Crystals of space group Pm-3m that contain oxygen: elastic constant C44, formation energy, minimum optical phonon frequency and density of states near the Fermi level

The table below gives calculated values of the elastic constant C44, formation energy, minimum optical phonon frequency and density of states near the Fermi level for 10 crystals of space group Pm-3m that contain oxygen. All calculations used HSE06 as implemented in the unnamed plane-wave code.

```
crystal,C44 (GPa),formation energy (eV/atom),min. optical phonon at Γ (cm⁻¹),DOS within 0.2 eV of the Fermi level (states/eV per atom)
Ba3GaO,17.3,-1.1673,31,0.893
Y3InO,52.7,-1.5037,114,0.525
Y3AlO,55.2,-1.4299,155,0.510
Y3GaO,49.4,-1.4722,105,0.493
Lu3MgO,62.0,-1.1373,101,0.434
MgSc3O,84.2,-1.2624,215,0.426
Y3MgO,61.0,-1.2510,132,0.405
La3InO,42.1,-1.5237,87,0.405
La3GaO,37.9,-1.4597,76,0.391
Sc3ZnO,86.3,-1.4467,147,0.353
```

Across the table, elastic constant C44 and minimum optical phonon frequency broadly rise together. For Lu3MgO and Y3InO, the trend does not hold: the elastic constant C44 is 62.0 GPa for Lu3MgO and 52.7 GPa for Y3InO, whereas the minimum optical phonon frequency is 101 cm⁻¹ and 114 cm⁻¹, respectively, so the minimum optical phonon frequency of Lu3MgO is lower. Moving down the group in the series Y3AlO 55.2 GPa, Y3GaO 49.4 GPa, Y3InO 52.7 GPa, the elastic constant C44 does not change monotonically. Averaged over the 3 crystals that contain gallium, the elastic constant C44 is 34.9 GPa. The remaining ones average 63.4 GPa.